**Table of mean nearest-neighbour distance and net spin moment per atom: crystals of three elements**

This table collects 8 crystals of three elements. Their mean nearest-neighbour distance and net spin moment per atom were calculated with the unnamed code at the HISS level.

\begin{tabular}{lrr}
\hline
crystal & mean nearest-neighbour distance (Å) & net moment per atom (μB) \\
\hline
FeCo2Ge (Heusler) & 2.4681 & 1.50 \\
GdGaO3 (C2/m) & 2.0079 & 1.40 \\
Fe2NiPt5 (I4/mmm) & 2.7117 & 1.28 \\
FeRu5Sn6 (C2/m) & 2.6590 & 0.58 \\
V6AlSn (Pm-3) & 2.2907 & 0.36 \\
NiWO4 (P2/c) & 1.8592 & 0.33 \\
TiVO4 (Pmn2\_1) & 1.8727 & 0.17 \\
IrWO4 (I4\_1md) & 1.9360 & 0.17 \\
\hline
\end{tabular}

On the whole, mean nearest-neighbour distance and net spin moment per atom rise together here: a larger mean nearest-neighbour distance usually comes with a larger net spin moment per atom. An example that goes the other way: the mean nearest-neighbour distance of Fe2NiPt5 (2.7117 Å) is larger than that of FeCo2Ge (2.4681 Å), and still Fe2NiPt5 has a smaller net spin moment per atom, 1.28 μB compared with 1.50 μB. The largest mean nearest-neighbour distance in this set belongs to Fe2NiPt5 (2.7117 Å). The smallest belongs to NiWO4 (1.8592 Å).